**Volumes per atom for a set of crystals that contain indium**

We calculated the volumes per atom for 15 crystals that contain indium using PET-OMAD-S+D3(BJ) in UPET 0.3.1, and the results are gathered in the table. No calculation is behind the mean atomic mass. It is fixed by the composition given in the formula.

\begin{tabular}{lrr}
\hline
crystal & mean atomic mass (u) & volume per atom (Å³) \\
\hline
GaInAs2 (P-4m2) & 83.60 & 24.622 \\
Al3GaIn2Sb2As4 (C2) & 76.96 & 25.649 \\
Al2GaIn2As5 (R3m) & 72.79 & 24.200 \\
GaIn2AsP2 (Imm2) & 72.71 & 23.710 \\
Ga4In4As3P5 (Amm2) & 69.86 & 22.934 \\
Ga4In2AsP5 (Cm) & 61.53 & 21.587 \\
YAlIn2N4 (R-3m) & 50.19 & 11.655 \\
AlGaIn2N4 (Pm) & 47.80 & 12.806 \\
GaInO3 (R-3) & 46.51 & 11.020 \\
Al2InP3 (Imm2) & 43.62 & 21.375 \\
InAlN2 (Cm) & 42.45 & 12.592 \\
InAlN2 (R-3m) & 42.45 & 10.147 \\
AlGaInN3 (Cm) & 42.26 & 12.061 \\
Sc2AlInN4 (P4mm) & 35.97 & 10.663 \\
Sc2AlInN4 (Cm) & 35.97 & 10.560 \\
\hline
\end{tabular}

- Crystals with a higher mean atomic mass tend to have a larger volume per atom as well, though the trend has exceptions.
- YAlIn2N4 runs against this trend. Its mean atomic mass is higher than that of Al2InP3 (50.19 u against 43.62 u), yet its volume per atom is smaller (11.655 Å³ against 21.375 Å³).
- There is also an exception in GaInO3 relative to InAlN2 (Cm). Its mean atomic mass of 46.51 u is higher than the 42.45 u of InAlN2 (Cm), but its volume per atom of 11.020 Å³ is smaller than InAlN2 (Cm)'s 12.592 Å³.